The values in this table are calculated formation energy, volume per atom and band gap for 10 crystals of space group P-43m, obtained with AM05 as implemented in VASP. The column of mean atomic mass is derived from the formula alone and involves no calculation.

| crystal | formation energy (eV/atom) | volume per atom (Å³) | band gap (eV) | mean atomic mass (u) |
|---|---|---|---|---|
| B4Sb3As | 0.3128 | 16.8 | 0.8 | 60 |
| SiGe4Sn3 | 0.0541 | 26.9 | 0.0 | 84 |
| BeCu3Te4 | -0.0541 | 23.8 | 0.0 | 89 |
| In7Au4Sb | -0.2165 | 23.7 | 0.0 | 143 |
| In7Au4Sn | -0.2354 | 23.4 | 0.0 | 143 |
| VCu3Se4 | -0.4704 | 21.3 | 0.8 | 70 |
| VCu3S4 | -0.5769 | 19.1 | 1.0 | 46 |
| Ti4PdPt3Ge4 | -0.8168 | 17.1 | 0.9 | 98 |
| Hf4PdPt3Ge4 | -0.9246 | 18.7 | 0.9 | 141 |
| Zr4PdPt3Ge4 | -0.9609 | 19.1 | 1.0 | 112 |

The largest volume per atom in the table belongs to SiGe4Sn3, at 26.9 Å³, and the smallest to B4Sb3As, at 16.8 Å³. Crystals with a larger volume per atom mostly have a smaller band gap. VCu3S4 departs from this pattern relative to B4Sb3As. Its volume per atom is larger, 19.1 Å³ against 16.8 Å³, while its band gap is larger, 1.0 eV against 0.8 eV.